# Calculated mean nearest-neighbour distance and surface energy of films with (11-20) faces

Each row gives mean nearest-neighbour distance and surface energy for one of 15 films with (11-20) faces. The values come from PBE calculations in CP2K 2026.2.

```
crystal         crystal structure    film  mean nearest-neighbour distance (Å)  surface energy (J/m²)
Cd2TeSe(11-20)               P3m1   6.8 Å                               2.6968                   0.20
Ag2BrCl(11-20)               R-3m   8.1 Å                               2.6962                   0.25
PtTeSe(11-20)                P3m1   5.9 Å                               2.5514                   0.72
LuSi2(11-20)               P6/mmm   8.2 Å                               2.5418                   0.59
AlGaSbP(11-20)               P3m1   8.2 Å                               2.4410                   0.38
Li4PCl(11-20)                R-3m   6.3 Å                               2.4015                   0.44
Al2AsP(11-20)                 R3m   7.9 Å                               2.3809                   0.78
GaBSb2(11-20)                 R3m   4.1 Å                               2.3349                   0.33
ZnHgS2(11-20)                P3m1   3.9 Å                               2.3329                   0.15
Ca2N(11-20)                  R-3m   5.4 Å                               2.2662                   0.89
Al2CS(11-20)                  R3m  10.4 Å                               2.0094                   1.19
TiCuO2(11-20)                R-3m   5.8 Å                               1.9211                   1.03
ScAlN2(11-20)                 R3m   6.6 Å                               1.9043                   1.44
AlBPN(11-20)                 P3m1   6.3 Å                               1.7021                   1.27
BN(11-20)                wurtzite   5.1 Å                               1.4686                   2.12
```

The surface energy and the mean nearest-neighbour distance tend to move in opposite directions in this table. PtTeSe(11-20) and ZnHgS2(11-20) go against this tendency. PtTeSe(11-20) has the higher surface energy of the two (0.72 J/m² against 0.15 J/m²). Yet its mean nearest-neighbour distance is larger: 2.5514 Å against 2.3329 Å. The 4 crystals that contain nitrogen have a mean surface energy of 1.43 J/m². The others have a mean of 0.55 J/m². BN(11-20) has the highest surface energy in the table, at 2.12 J/m². ZnHgS2(11-20) has the lowest, at 0.15 J/m².